### Films that contain tellurium compared by minimum direct gap, electron affinity, ionisation energy and mean nearest-neighbour distance

This table summarises the minimum direct gap, electron affinity, ionisation energy and mean nearest-neighbour distance of 18 films that contain tellurium. The values are not measured but were calculated with r2SCAN in the unnamed code.

```
crystal	crystal structure	film	minimum direct gap (eV)	electron affinity (eV)	ionisation energy (eV)	mean nearest-neighbour distance (Å)
Bi2TeO2(101)	I4/mmm	11.4 Å	1.1	3.266	4.13	2.3887
Na4MgTe2Cl2(100)	I4/mmm	8.8 Å	2.3	2.560	4.55	2.7632
Sr5TeSe4(100)	I4/m	19.9 Å	2.5	2.212	4.60	3.0800
Pb5Te2Se2S(11-20)	R3m	8.8 Å	1.4	3.489	4.90	2.8651
Pb5Te3Se2(11-20)	R-3m	8.9 Å	1.3	3.641	4.90	2.9615
Ag2SiTe3(010)	Cmc2_1	11.4 Å	1.0	4.242	5.22	2.5717
HfTe2(001)	Fd-3m	8.4 Å	0.3	4.944	5.22	2.8183
HgZnTe2(110)	I-42d	11.1 Å	1.3	3.943	5.25	2.6610
CdHg2Te2Se(11-20)	P3m1	6.9 Å	1.3	4.044	5.31	2.7130
Zn2CdTe3(100)	I-4m2	11.0 Å	1.9	3.471	5.41	2.6516
MgZnHgTe3(11-20)	P3m1	11.2 Å	1.6	3.855	5.44	2.6942
Sc6TeO12(11-20)	R-3	9.2 Å	3.8	1.670	5.46	1.9636
ZnCd2Te3(100)	Imm2	8.9 Å	2.0	3.553	5.52	2.6762
Zn4CdTe4Se(100)	Imm2	6.4 Å	2.2	3.514	5.57	2.5484
CdHgTeS(11-20)	R3m	8.7 Å	1.3	4.330	5.62	2.5604
MgAg2GeTe4(100)	I-42m	12.7 Å	0.5	5.198	5.67	2.6474
Mg2Zn2CdTe5(010)	Imm2	8.9 Å	2.4	3.311	5.70	2.6830
Zn4HgTe2Se3(11-20)	R3m	4.2 Å	2.5	3.288	5.78	2.4562
```

As a rule, though with some exceptions, the crystals with a larger electron affinity are those with a smaller minimum direct gap. One departure concerns MgZnHgTe3(11-20) and Bi2TeO2(101). With an electron affinity of 3.855 eV, MgZnHgTe3(11-20) exceeds Bi2TeO2(101) (3.266 eV), while its minimum direct gap, at 1.6 eV, is larger than that of Bi2TeO2(101), at 1.1 eV. Within this set, the largest electron affinity belongs to MgAg2GeTe4(100) (5.198 eV), while the smallest electron affinity is found for Sc6TeO12(11-20) (1.670 eV).